For 7 crystals that contain nitrogen, the band gap and effective electron mass were calculated with LDA using CP2K 2026.2. The results are collected in the following table. Structural relaxation was carried out separately, with r2SCAN+rVV10, before the present calculations.

| crystal | structure | band gap (eV) | electron mass (mₑ) |
|---|---|---|---|
| AlB2N3 | Cm | 2.05 | 0.959 |
| AlBN2 | Pmm2 | 2.76 | 0.508 |
| GaBN2 | C2/m | 2.36 | 0.495 |
| GaBN2 | P-62m | 2.14 | 0.364 |
| AlB2PN2 | Amm2 | 0.76 | 0.343 |
| GaB2PN2 | Amm2 | 0.85 | 0.342 |
| B2PN | C2/m | 0.51 | 0.246 |

Crystals with a larger effective electron mass tend to have a larger band gap as well. The tendency does not hold for AlB2N3 and GaBN2 (C2/m). Although the effective electron mass of AlB2N3 is larger (0.959 mₑ, compared with 0.495 mₑ), its band gap of 2.05 eV is smaller than the 2.36 eV of GaBN2 (C2/m).

Taking the 3 crystals that contain phosphorus as a group gives a mean effective electron mass of 0.310 mₑ, compared with 0.582 mₑ for the rest of the table. The effective electron mass ranges from 0.246 mₑ for B2PN to 0.959 mₑ for AlB2N3.

With LDA, calculated band gaps usually fall short of the measured ones.